## Table of change in volume per atom, density of states near the Fermi level and distance to the site's neighbours for point defects in crystals that contain copper

This table holds calculated values for 11 point defects in crystals that contain copper. It gives their change in volume per atom, density of states near the Fermi level and distance to the site's neighbours. PBE in VASP 6.6.1 was used.

```
crystal,crystal structure,defect,change in volume (%),DOS within 0.4 eV of the Fermi level (states/eV per atom),mean distance to neighbours (Å)
Cu3Pt,Cu3Au type,25% Pb,4.570,0.271,2.7461
Be2Cu,cubic Laves,25% Pd,2.959,0.183,2.5489
CuAsS,Pnma,"Ag-doped, cell of 24 atoms",2.359,0.108,2.5263
Ga3CoCu,P3m1,"Zn-doped, cell of 30 atoms",2.133,0.310,2.6574
TiCu,Amm2,5.56% Zr,1.224,1.011,2.8369
Al4CuRu,R-3m,14.3% Zn,0.684,0.399,2.6166
AlCu2Ag,P2/m,12.5% Au,-0.080,0.291,2.7288
SrCuSb,P6_3/mmc,"Ge-doped, cell of 24 atoms",-1.121,0.148,2.4606
Cu3Sn2Bi,P-3m1,"Ag-doped, cell of 36 atoms",-1.471,0.362,2.7279
Cu2BiSb,P-6m2,"25% Cd, −2% biaxial strain in the (0001) plane",-1.835,0.357,2.7581
TbCu4Au,F-43m,"Hf-doped, cell of 24 atoms",-2.027,1.062,2.9300
```

The distance to the site's neighbours ranges from 2.4606 Å for Ge-doped SrCuSb to 2.9300 Å for Hf-doped TbCu4Au. The density of states near the Fermi level and the distance to the site's neighbours tend to rise together. A higher density of states near the Fermi level mostly goes with a larger distance to the site's neighbours. One exception is Al4CuRu with 14.3% Zn. It has a higher density of states near the Fermi level than Cu3Pt with 25% Pb (0.399 states/eV per atom against 0.271 states/eV per atom), but a smaller distance to the site's neighbours (2.6166 Å against 2.7461 Å).